Calculated values of degree of spin polarisation near the Fermi level, density of states near the Fermi level and maximum atomic spin moment for 6 crystals of space group P6_3/mmc follow. Method: PBEsol. Program: FLEUR. Geometries come from an earlier relaxation with r2SCAN. Mean atomic mass is taken from the formula, not from the calculations.

| crystal | mean atomic mass (u) | degree of spin polarisation (%) | DOS within 0.2 eV of the Fermi level (states/eV per atom) | max. spin moment of an atom (μB) |
|---|---|---|---|---|
| CoNi3 | 59 | 79.0 | 1.53 | 1.8 |
| CoCu3 | 62 | 72.4 | 1.19 | 1.4 |
| RbFeCl3 | 50 | 100.0 | 1.12 | 3.5 |
| InCo2 | 78 | 74.6 | 2.01 | 1.6 |
| CoPd3 | 95 | 73.3 | 1.42 | 2.1 |
| Mn3Ge | 59 | 6.0 | 1.18 | 2.9 |

Range of the maximum atomic spin moment: from 1.4 μB for CoCu3 to 3.5 μB for RbFeCl3. In most cases, the maximum atomic spin moment is smaller where the density of states near the Fermi level is higher. One case against the trend: for CoNi3 the density of states near the Fermi level is 1.53 states/eV per atom and the maximum atomic spin moment is 1.8 μB, for CoCu3 the density of states near the Fermi level is 1.19 states/eV per atom and the maximum atomic spin moment is 1.4 μB. The higher density of states near the Fermi level here comes with the larger maximum atomic spin moment.